Calculated maximum atomic spin moment and degree of spin polarisation near the Fermi level for crystals of four elements

Calculated maximum atomic spin moment and degree of spin polarisation near the Fermi level of 7 crystals of four elements (r2SCAN+rVV10, the unnamed code). The structures used here were relaxed with PBEsol in advance.

| crystal | max. spin moment of an atom (μB) | degree of spin polarisation (%) |
|---|---|---|
| CaFeSO (P6_3mc) | 3.1 | 100 |
| ZrTi3CrN5 (I4mm) | 2.3 | 7 |
| BaHfFe2O6 (P4/mmm) | 2.8 | 54 |
| Zn3CrAs2Cl2 (Cmm2) | 3.5 | 97 |
| Sr2CrGeO6 (P-3m1) | 1.7 | 100 |
| Li4In2CoAu (R3m) | 1.8 | 24 |
| Co2Ni2PdPt (P3m1) | 2.1 | 71 |

The degree of spin polarisation near the Fermi level does not follow the maximum atomic spin moment in any clear way here. The maximum atomic spin moment ranges from 1.7 μB for Sr2CrGeO6 to 3.5 μB for Zn3CrAs2Cl2.